The table below gives band gap and mean nearest-neighbour distance for 11 films that contain indium. All values were obtained from LDA calculations carried out in CP2K.

```
crystal         crystal structure                     film  band gap (eV)  mean nearest-neighbour distance (Å)
Al5InO9(0001)                   –  13 Å, In at the surface           2.23                               1.8353
Al3In2N5(001)                   –  10 Å, In at the surface           0.51                               2.0086
InN(001)                rock salt                    9.3 Å           0.00                               2.2931
InNi3CuSn(001)                  –  13 Å, In at the surface           0.00                               2.4620
In5Bi3P2(100)                   –   12 Å, P at the surface           0.00                               2.7769
In2Ni3Bi2(001)               C2/m                    5.1 Å           0.00                               2.4982
Al2In(11-20)            CdI2 type                    4.5 Å           0.00                               2.8855
ScInN2(001)              I4_1/amd                    4.5 Å           0.00                               2.1718
AlIn2SbP2(010)               Imm2                    6.4 Å           0.00                               2.5112
Al2In3(001)                     –  11 Å, Al at the surface           0.00                               3.0991
In5Bi3As2(100)                  –  12 Å, As at the surface           0.00                               2.8411
```

The mean nearest-neighbour distance ranges from 1.8353 Å for Al5InO9(0001) to 3.0991 Å for Al2In3(001). The mean nearest-neighbour distance and the band gap broadly move in opposite directions: a larger mean nearest-neighbour distance usually goes with a smaller band gap.